Calculated effective electron mass and minimum direct gap for crystals of three elements

Below you'll find the effective electron mass and minimum direct gap of 15 crystals of three elements. Everything was calculated in SIESTA at the WC level. For the structures, we started from ones relaxed with PBEsol. The mean atomic mass is fixed by the formula alone and isn't an output of the calculations.

| crystal | structure | mean atomic mass (u) | electron mass (mₑ) | minimum direct gap (eV) |
|---|---|---|---|---|
| AlIn5P6 | P-4m2 | 65.6 | 0.084 | 1.00 |
| MgZn4O5 | I-4m2 | 36.6 | 0.192 | 1.16 |
| Sn2Se3S | C2 | 84.4 | 0.197 | 1.16 |
| AlInO3 | R3c | 38.0 | 0.285 | 2.40 |
| Al3InO6 | Cm | 29.2 | 0.340 | 3.32 |
| MgSiN2 | Pna2_1 | 20.1 | 0.350 | 4.58 |
| AlBN2 | P-4m2 | 16.5 | 0.408 | 3.03 |
| SnCO4 | P2 | 32.5 | 0.409 | 1.72 |
| InCuO2 | R-3m | 52.6 | 0.462 | 0.67 |
| LaNbO4 | P-4m2 | 49.3 | 0.641 | 2.00 |
| VGaC2 | P6_3mc | 36.2 | 0.643 | 1.04 |
| HfSi4C5 | R3m | 35.1 | 0.951 | 1.33 |
| MnCr2O4 | I4_1md | 31.8 | 1.080 | 1.26 |
| YNbO4 | P2/c | 41.0 | 1.905 | 3.66 |
| ZrSiC2 | P3m1 | 35.8 | 3.256 | 0.65 |

ZrSiC2 has the largest effective electron mass here, 3.256 mₑ. At the other end is AlIn5P6, with 0.084 mₑ. Between mean atomic mass and effective electron mass there's no clear relation in this table.